The table below lists the calculated formation energy, lattice parameter c and volume per atom of 6 crystals of space group R-3c, obtained with r2SCAN+D3(BJ) in the unnamed plane-wave code.

| crystal | formation energy (eV/atom) | c (Å) | volume per atom (Å³) |
|---|---|---|---|
| Al2O3 | -3.36 | 12.9567 | 8.43 |
| Sr3LiTaO6 | -3.13 | 11.1207 | 13.94 |
| LiTaO3 | -2.95 | 13.6459 | 10.50 |
| LiOsO3 | -1.48 | 13.0114 | 9.69 |
| Mg3N2 | -0.93 | 14.1789 | 11.76 |
| Rh2O3 | -0.89 | 13.8318 | 10.50 |

Of all entries, Rh2O3 shows the highest formation energy, -0.89 eV/atom, and Al2O3 the lowest, -3.36 eV/atom. Looking down the table, the crystals with a higher formation energy mostly show a larger lattice parameter c as well. Still, there are departures from the trend, such as Sr3LiTaO6 and Al2O3. Here Sr3LiTaO6 has the higher formation energy, at -3.13 eV/atom against -3.36 eV/atom, while its lattice parameter c is smaller, at 11.1207 Å against 12.9567 Å.